For 8 crystals that contain gold, the table gives the band gaps as calculated with HSE06@PBE using GPAW 26.7.0. Before these calculations, the structures had been relaxed with r2SCAN+D3(BJ). Mean atomic masses come from the chemical formulas, not from the calculations.

| crystal | structure | mean atomic mass (u) | band gap (eV) |
|---|---|---|---|
| AuPF4 | Cmmm | 50.66 | 0.0 |
| AuSbP2Se6 | C2 | 85.45 | 1.6 |
| AuSbF4 | Cmmm | 65.79 | 1.7 |
| AuAsF4 | Cmmm | 57.98 | 1.8 |
| AlAuF4 | Cmmm | 49.99 | 1.8 |
| AuBr | P4_2/ncm | 138.44 | 2.5 |
| AuCl3 | P2_1/c | 75.83 | 2.5 |
| MgAu2F12 | P-4m2 | 43.08 | 3.6 |

At 3.6 eV, the band gap of MgAu2F12 is the largest in the table. That of AuPF4, at 0.0 eV, is the smallest. No clear link between the mean atomic mass and the band gap appears in these data. The mean atomic mass hardly separates AuPF4 from AlAuF4 (50.66 u against 49.99 u), while the band gap does (0.0 eV against 1.8 eV). The band gap follows no single direction along AuPF4 0.0 eV, AuAsF4 1.8 eV, AuSbF4 1.7 eV, where only one element changes down its group.